Below are outward shift of the neighbours and maximum shift of a host atom of 7 vanadium vacancies in crystals that contain carbon. None of the values is measured. They were computed in UPET with PET-MAD-S 1.6.

```
crystal  crystal structure                       defect  mean outward shift of neighbours (Å)  max. shift of a host atom (Å)
TaNbVC3               P3m1  V vacancy, cell of 23 atoms                                  0.03                          0.125
TaVC2               P4/mmm  V vacancy, cell of 31 atoms                                  0.04                          0.115
NbVC                  P3m1  V vacancy, cell of 26 atoms                                  0.08                          0.107
NbVC2                 R-3m  V vacancy, cell of 27 atoms                                  0.03                          0.069
TiVC2                 R-3m  V vacancy, cell of 27 atoms                                  0.02                          0.066
V2AlC             P6_3/mmc  V vacancy, cell of 31 atoms                                 −0.01                          0.061
V2C              CdI2 type  V vacancy, cell of 26 atoms                                  0.02                          0.052
```

The outward shift of the neighbours and the maximum shift of a host atom tend to rise together. Crystals with a larger outward shift of the neighbours mostly have a larger maximum shift of a host atom. Not every pair fits. For the V vacancy in NbVC, the outward shift of the neighbours is 0.08 Å, larger than the 0.03 Å of the V vacancy in TaNbVC3. Its maximum shift of a host atom of 0.107 Å is smaller than the 0.125 Å of the V vacancy in TaNbVC3.

For outward shift of the neighbours, the V vacancy in NbVC leads with 0.08 Å. The V vacancy in V2AlC comes last with −0.01 Å. Mean outward shift of the neighbours: 0.05 Å for the 3 crystals that contain niobium, 0.02 Å for all others.